# Crystals that contain tellurium: Fermi velocity, density of states near the Fermi level and mean nearest-neighbour distance

For 8 crystals that contain tellurium, the table gives Fermi velocity, density of states near the Fermi level and mean nearest-neighbour distance as calculated with PBEsol in VASP.

```
crystal,structure,mean Fermi velocity (×10⁵ m/s),DOS within 0.2 eV of the Fermi level (states/eV per atom),mean nearest-neighbour distance (Å)
V2SbTe,P-6m2,2.470,0.8,2.7199
SbTe,P6_3/mmc,5.154,0.7,3.0364
NiSnTe2,R-3m,7.284,0.6,2.7523
PtGeTeSe,R3m,9.267,0.5,2.6894
Ag2TeSe,R-3m,8.025,0.5,2.7547
CrTlTe2,P4/mmm,6.509,0.5,3.2316
CuBiTe2,P3m1,4.109,0.4,2.6750
SnTe,NiAs type,6.666,0.2,3.1664
```

Across the table, the mean nearest-neighbour distance and the density of states near the Fermi level vary without a clear connection.